# Computed minimum optical phonon frequency, shear modulus and bulk modulus for crystals that contain ruthenium

Calculation setup: PBE, code SIESTA 5.4.2. The table gives minimum optical phonon frequency, shear modulus and bulk modulus for 12 crystals that contain ruthenium.

```
crystal            min. optical phonon at Γ (cm⁻¹)  shear modulus (GPa)  bulk modulus (GPa)
LiRuN (P6_3mc)                               49.39                 32.6                 100
HgRu2Si (P4/mmm)                             96.91                 82.6                 191
NbAlCoRu (P4mm)                             159.54                 76.2                 200
TiAlIrRu (P4mm)                             138.00                 95.5                 218
TiNbRu2 (Heusler)                           173.30                 67.5                 228
TaAgRu2 (Heusler)                           128.91                 63.9                 232
TaAlRu2 (Heusler)                           172.70                135.6                 245
NiRu (P4/mmm)                               179.08                118.3                 257
TaCo2Ru (P4/mmm)                            131.57                126.5                 258
Cr2FeRuN (P4/mmm)                          −178.29                167.3                 296
Ir3RuO8 (R-3)                               185.97                147.9                 296
CoRu2W (P4/mmm)                             121.37                162.7                 307
```

The highest minimum optical phonon frequency in the table belongs to Ir3RuO8 (185.97 cm⁻¹), the lowest to Cr2FeRuN (−178.29 cm⁻¹). Knowing the bulk modulus of a crystal here tells you little about its minimum optical phonon frequency. A negative phonon frequency here is the usual way of writing an imaginary one. It indicates that the structure is not stable in this form.